## Calculated minimum direct gap, ionisation energy and electron affinity of films that contain arsenic

The table below gives the minimum direct gap, ionisation energy and electron affinity of 7 films that contain arsenic, all calculated with WC in SIESTA. The crystal structures themselves come from an earlier relaxation with r2SCAN.

```
crystal	crystal structure	film	minimum direct gap (eV)	ionisation energy (eV)	electron affinity (eV)
GaAs(001)	Pa-3	3.5 Å	2.0	5.45	3.7
Ga5As3P2(100)	Imm2	3.9 Å	1.8	5.29	3.5
Ga2In3As5(11-20)	R3m	8.4 Å	1.1	4.93	3.9
In5Sb2AsP2(11-20)	R3m	8.7 Å	1.0	4.80	3.8
AlGaInAs3(010)	Imm2	6.2 Å	0.8	5.00	4.7
GaIn4As5(100)	I-4	19.0 Å	0.7	4.49	3.8
SrCuAs(11-20)	P6_3/mmc	8.4 Å	0.7	3.10	2.4
```

If you take the 4 crystals that contain indium, their mean minimum direct gap comes to 0.9 eV, against 1.5 eV for the remainder. The table suggests that the ionisation energy tends to be higher in crystals whose minimum direct gap is larger, at least as a rule. Take Ga2In3As5(11-20) and AlGaInAs3(010), which do not fit: the minimum direct gap of Ga2In3As5(11-20) is larger (1.1 eV, against 0.8 eV for AlGaInAs3(010)), whilst its ionisation energy is lower (4.93 eV, against 5.00 eV).